**Exercise on films that contain phosphorus: electron affinity and surface energy**

For this exercise we calculated the electron affinity and surface energy of 13 films that contain phosphorus with PBE, using VASP, and collected the results in the table.

| crystal | crystal structure | film | electron affinity (eV) | surface energy (J/m²) |
|---|---|---|---|---|
| Al3InSb2P2(010) | Cm | 6.3 Å | 4.8 | 0.60 |
| GaIn2AsP2(100) | Imm2 | 6.2 Å | 4.5 | 0.60 |
| GaP(110) | zinc blende | 9.7 Å | 4.3 | 0.75 |
| Al2GaP3(11-20) | P3m1 | 7.8 Å | 4.3 | 0.83 |
| Al3As2P(100) | I-4m2 | 8.0 Å | 4.2 | 0.75 |
| Ga4SbAsP2(11-20) | R3m | 10.2 Å | 4.1 | 0.50 |
| Ga2In2AsP3(11-20) | R3m | 10.2 Å | 4.1 | 0.51 |
| In5As3P2(11-20) | R3m | 8.6 Å | 4.1 | 0.47 |
| AlInSbP(11-20) | P3m1 | 8.5 Å | 3.9 | 0.22 |
| AlP(11-20) | wurtzite | 11.7 Å | 3.9 | 0.81 |
| Al2AsP(11-20) | P3m1 | 11.9 Å | 3.9 | 0.69 |
| GaInSbP(11-20) | P3m1 | 4.3 Å | 3.8 | 0.19 |
| LiPN2(110) | I-42d | 9.7 Å | 3.2 | 1.84 |

For these crystals, the surface energy and the electron affinity appear to vary independently of each other.